### Point defects in crystals that contain oxygen and their calculated maximum gap near the Fermi level, maximum shift of a host atom and outward shift of the neighbours

The table below lists the maximum gap near the Fermi level, maximum shift of a host atom and outward shift of the neighbours of 8 point defects in crystals that contain oxygen, calculated with PBE+D3(BJ) in VASP.

```
crystal,crystal structure,defect,max. gap near the Fermi level (eV),max. shift of a host atom (Å),mean outward shift of neighbours (Å)
Hg2SiO4,Fddd,"Hg vacancy, cell of 27 atoms",1.40,0.2,0.150
MgSiO3,R3c,"Mg vacancy, cell of 39 atoms",5.14,0.1,0.082
MgI2O6,P3,"O vacancy (next to 1 I and 1 Mg), cell of 26 atoms",1.80,0.3,0.021
Mg2ZnO3,P-3m1,"Mg-on-Zn antisite, cell of 24 atoms",3.31,0.0,-0.028
AlHO2,Cmc2_1,"O vacancy (4-fold site), +0.8% biaxial strain in the (010) plane, cell of 31 atoms",3.47,0.0,-0.028
Si3As2O9,P6_3/m,"As vacancy, cell of 27 atoms",4.32,0.3,-0.221
V2O5,P2_1/m,"V vacancy (9-fold site), cell of 27 atoms",0.95,1.0,-0.735
Mg4H2O5,P-3m1,"O vacancy (site 2 of 3), cell of 43 atoms",4.95,1.0,-0.951
```

For the crystals considered here, the maximum gap near the Fermi level and the maximum shift of a host atom vary largely independently of each other. Among these crystals, the maximum gap near the Fermi level is largest for the Mg vacancy in MgSiO3 (5.14 eV) and smallest for the V vacancy in V2O5 (0.95 eV).